## Results for crystals that contain sulfur: band gap and mean nearest-neighbour distance

Scope: 8 crystals that contain sulfur. Quantities: band gap and mean nearest-neighbour distance. Method: PBE, run in VASP 6.6.1. Mean atomic mass is derived from the formula, not from the calculations.

<table>
<tr><th>crystal</th><th>structure</th><th>mean atomic mass (u)</th><th>band gap (eV)</th><th>mean nearest-neighbour distance (Å)</th></tr>
<tr><td>Mg2SnS3</td><td>Immm</td><td>43.9</td><td>1.03</td><td>2.633</td></tr>
<tr><td>Cd2Pb2Te2SeS</td><td>Pm</td><td>125.7</td><td>0.32</td><td>2.750</td></tr>
<tr><td>GaCuS2</td><td>P3m1</td><td>49.3</td><td>0.00</td><td>2.271</td></tr>
<tr><td>Cd3HgS4</td><td>Cm</td><td>83.3</td><td>0.62</td><td>2.572</td></tr>
<tr><td>TiS</td><td>WC type</td><td>40.0</td><td>0.00</td><td>2.480</td></tr>
<tr><td>MgPb2SeS2</td><td>P-3m1</td><td>97.0</td><td>0.43</td><td>2.869</td></tr>
<tr><td>GaPd3BiS2</td><td>R-3m</td><td>94.6</td><td>0.00</td><td>2.533</td></tr>
<tr><td>MgZn2S3</td><td>P3m1</td><td>41.9</td><td>2.23</td><td>2.375</td></tr>
</table>

The 3 crystals that contain magnesium have a mean band gap of 1.23 eV. The others average 0.19 eV. No clear relation between the mean nearest-neighbour distance and the band gap is apparent in these data.

Band gaps calculated with PBE are usually smaller than measured ones.